Calculated density and mean nearest-neighbour distance for crystals of the CsCl type that contain molybdenum

The density and mean nearest-neighbour distance of 14 crystals of the CsCl type that contain molybdenum were computed in MACE at the MACE-MPA-0 level and are listed here.

```
crystal  density (g/cm³)  mean nearest-neighbour distance (Å)
InMo                9.38                                 2.89
MgMo                5.75                                 2.83
AuMo               14.21                                 2.81
AgMo                9.90                                 2.81
NbMo                9.28                                 2.80
TaMo               13.62                                 2.80
TiMo                7.53                                 2.74
WMo                14.67                                 2.74
RuMo               10.92                                 2.69
CrMo                8.96                                 2.61
NiMo                9.55                                 2.59
FeMo                9.39                                 2.59
CoMo                9.70                                 2.58
MnMo                9.47                                 2.58
```

Of all entries, WMo reaches the highest density (14.67 g/cm³) and MgMo the lowest (5.75 g/cm³). In this table, the mean nearest-neighbour distance and the density show no clear relation. For AuMo, the mean nearest-neighbour distance is 2.81 Å and the density 14.21 g/cm³. For NbMo, these are 2.80 Å and 9.28 g/cm³, close in the first but not in the second.